Calculated maximum zone-centre phonon frequency without LO shift and Debye temperature of crystals of space group Cm

The table below lists the maximum zone-centre phonon frequency without LO shift and Debye temperature of 8 crystals of space group Cm, as they were calculated with SevenNet-0 in SevenNet 0.13.0.

| crystal | max. phonon at Γ, no LO shift (cm⁻¹) | elastic Debye temperature (K) |
|---|---|---|
| Al2CuAg | 308.30 | 233.27 |
| VMo2Si5Ge | 339.41 | 452.06 |
| Si10GeSn | 412.11 | 423.57 |
| Y3Sc2InN6 | 569.82 | 531.93 |
| Nb3W3C2N4 | 644.60 | 322.15 |
| NbSiC2 | 811.07 | 377.44 |
| LuScTa2O8 | 912.85 | 359.86 |
| NaMn2HO5 | 3572.43 | 340.65 |

No clear relation between the maximum zone-centre phonon frequency without LO shift and the Debye temperature appeared in this table. Of all the crystals listed, NaMn2HO5 had the highest maximum zone-centre phonon frequency without LO shift and Al2CuAg the lowest.